**Table of band gaps on the k-point mesh for crystals that contain oxygen**

The table lists the band gaps on the k-point mesh of 9 crystals that contain oxygen, calculated with r2SCAN in VASP. The crystal structures were relaxed beforehand with a different method, PBE+U. A gap below 0.1 eV counts as zero. The column for mean atomic mass follows directly from each formula and involves no calculation of the crystal.

| crystal | structure | mean atomic mass (u) | gap on the k-point mesh (eV) |
|---|---|---|---|
| Ni3AsO4F3 | R3 | 33.82 | 2.27 |
| V2S2O11 | C2/c | 22.80 | 1.93 |
| SrNiSe2O6 | C2/c | 40.02 | 1.17 |
| LiYCo6O8 | R3 | 36.09 | 0.66 |
| VSe2O6 | P2_1/c | 33.88 | 0.43 |
| Mn3GaInO6 | Cm | 40.49 | 0.24 |
| Ni4Pb2O9F2 | C2/m | 48.89 | 0.00 |
| V2NiPtO6 | Pbam | 45.17 | 0.00 |
| Sr2MnGaO5 | Ima2 | 42.21 | 0.00 |

Most crystals with a larger band gap on the k-point mesh show a lower mean atomic mass. The tendency does not hold for SrNiSe2O6 and VSe2O6. Although SrNiSe2O6 has the larger band gap on the k-point mesh, 1.17 eV against 0.43 eV, its mean atomic mass of 40.02 u is higher than the 33.88 u of VSe2O6.